## Arsenic-doped crystals that contain nitrogen: gap between filled and empty levels and substitution energy

With Quantum ESPRESSO 7.5, the gap between filled and empty levels and substitution energy were computed at the PBE level for 6 arsenic-doped crystals that contain nitrogen, which are collected in the following table.

<table>
<tr><th>crystal</th><th>crystal structure</th><th>defect</th><th>gap between filled and empty levels (eV)</th><th>substitution energy (eV)</th></tr>
<tr><td>InAlN2</td><td>Cm</td><td>As-doped, cell of 32 atoms</td><td>0.000</td><td>2.64</td></tr>
<tr><td>InN</td><td>zinc blende</td><td>As-doped, cell of 32 atoms</td><td>0.000</td><td>0.69</td></tr>
<tr><td>Ga3AlN4</td><td>P3m1</td><td>As-doped, cell of 32 atoms</td><td>0.677</td><td>3.45</td></tr>
<tr><td>GaN</td><td>wurtzite</td><td>As-doped, cell of 36 atoms</td><td>1.050</td><td>2.85</td></tr>
<tr><td>GaAlN2</td><td>Cm</td><td>As-doped, cell of 36 atoms</td><td>1.783</td><td>4.00</td></tr>
<tr><td>Al5GaN6</td><td>P31m</td><td>As-doped, cell of 36 atoms</td><td>2.304</td><td>4.62</td></tr>
</table>

A tendency is seen for the gap between filled and empty levels to be larger where the substitution energy is higher. An exception to this tendency is As-doped Ga3AlN4: its substitution energy is higher than that of As-doped GaN (3.45 eV against 2.85 eV), yet its gap between filled and empty levels is smaller (0.677 eV against 1.050 eV).